**The elastic constant C12, volume per atom and shear modulus of crystals that contain aluminium**

The table below gives the elastic constant C12, volume per atom and shear modulus of 15 crystals that contain aluminium, calculated with SevenNet-l3i5 in SevenNet 0.13.0.

| crystal | C12 (GPa) | volume per atom (Å³) | shear modulus (GPa) |
|---|---|---|---|
| AlFe3C (Pm-3m) | 109.0 | 10.6 | 82.82 |
| Sc4AlN5 (I4/mmm) | 103.8 | 11.0 | 139.04 |
| Sc3AlO6 (R3) | 151.6 | 11.1 | 83.72 |
| Sc3AlCu2O8 (R-3m) | 107.3 | 11.5 | 43.24 |
| La2AlFeO6 (P4/mmm) | 13.0 | 11.6 | 90.36 |
| Lu2ScAlO6 (R3) | 147.1 | 11.9 | 75.67 |
| La2AlRuO6 (P4/mmm) | 146.3 | 11.9 | 57.95 |
| La2LuAlO6 (R-3) | 125.8 | 12.9 | 61.19 |
| LaAlPbO4 (I4mm) | 94.1 | 13.3 | 46.87 |
| Al2Cu3Ru3 (R-3m) | 140.7 | 13.6 | 27.77 |
| AlIr7 (I4/mmm) | 310.7 | 14.4 | 109.75 |
| RbAlSiO4 (P6_3) | 28.1 | 15.7 | 39.38 |
| Ti4AlW2Sn (R-3m) | 136.4 | 16.7 | 11.81 |
| Zr3Hf3AlGe (R-3) | 77.7 | 20.2 | 37.90 |
| AlIn3Bi2P2 (R3m) | 31.1 | 31.2 | 11.78 |

- Where the shear modulus is higher, the volume per atom is generally smaller.
- AlIr7 is an exception: its shear modulus is higher than that of Sc3AlCu2O8 (109.75 GPa against 43.24 GPa), yet its volume per atom is larger (14.4 Å³ against 11.5 Å³).
- Compare Ti4AlW2Sn and AlIn3Bi2P2: the shear modulus differs little (11.81 GPa against 11.78 GPa), while the volume per atom differs markedly (16.7 Å³ against 31.2 Å³).
- The mean shear modulus is 85.42 GPa for the 4 crystals that contain scandium and 52.51 GPa for the remainder.